# A table of distance to the site's neighbours, change in volume per atom, substitution energy and maximum gap near the Fermi level for cadmium-doped crystals

All of the numbers in the following table come from calculations with PBEsol, run in the unnamed plane-wave code. They give the distance to the site's neighbours, change in volume per atom, substitution energy and maximum gap near the Fermi level of 14 cadmium-doped crystals.

| crystal | crystal structure | defect | mean distance to neighbours (Å) | change in volume (%) | substitution energy (eV) | max. gap near the Fermi level (eV) |
|---|---|---|---|---|---|---|
| GaAgSe2 | I-42d | Cd-doped, cell of 40 atoms | 2.603 | 0.9 | 0.85 | 0.2 |
| PbTe | rock salt | Cd-doped, cell of 32 atoms | 3.097 | -1.1 | 0.43 | 0.4 |
| Ga2InN3 | Cm | Cd-doped, cell of 24 atoms | 2.183 | 0.0 | 2.05 | 0.6 |
| ZnGa2SiAs4 | I-42m | Cd-doped, cell of 40 atoms | 2.568 | 0.9 | 1.13 | 0.7 |
| Ga3InP4 | Amm2 | Cd-doped, cell of 32 atoms | 2.474 | -0.3 | 0.95 | 0.9 |
| AlGa3As2P2 | Cm | Cd-doped, cell of 32 atoms | 2.545 | 1.1 | 1.37 | 1.0 |
| NaLiAg2Cl4 | Pmm2 | Cd-doped, cell of 32 atoms | 2.854 | 2.8 | 2.97 | 1.2 |
| GaCuSiSe4 | I-4 | Cd-doped, cell of 35 atoms | 2.606 | 1.2 | 0.90 | 1.4 |
| Mg2ZnO3 | P-3m1 | Cd-doped, cell of 36 atoms | 2.213 | 2.1 | 1.07 | 2.0 |
| In2Si2O7 | Fd-3m | Cd-doped, cell of 44 atoms | 2.112 | 0.4 | 2.37 | 2.0 |
| Li2O | Pnma | Cd-doped, cell of 48 atoms | 2.346 | 6.0 | 4.62 | 2.9 |
| TaNbAl2O8 | Cm | Cd-doped, cell of 36 atoms | 2.157 | 3.9 | 7.58 | 3.1 |
| ZrO2 | P2_1/c | Cd-doped, cell of 24 atoms | 2.281 | 2.0 | 10.97 | 3.6 |
| SiO2 | P3_221 | Cd-doped, cell of 54 atoms | 2.043 | 2.6 | 10.84 | 4.8 |

Reading down the column, we find that the substitution energy is highest for Cd-doped ZrO2, at 10.97 eV, and lowest for Cd-doped PbTe, at 0.43 eV. There is a clear trend between the maximum gap near the Fermi level and the substitution energy. On the whole, the crystals with a larger maximum gap near the Fermi level also show a higher substitution energy.

The comparison of Cd-doped GaCuSiSe4 with Cd-doped Ga2InN3 goes against the trend. Although Cd-doped GaCuSiSe4 has the larger maximum gap near the Fermi level of the two, 1.4 eV rather than 0.6 eV, its substitution energy is lower: 0.90 eV against 2.05 eV. Among the crystals listed, 6 contain oxygen. Their substitution energy averages 6.24 eV, compared with 1.33 eV for the others.

The defect energies shown are for neutral defects, with atoms exchanged with the pure elements.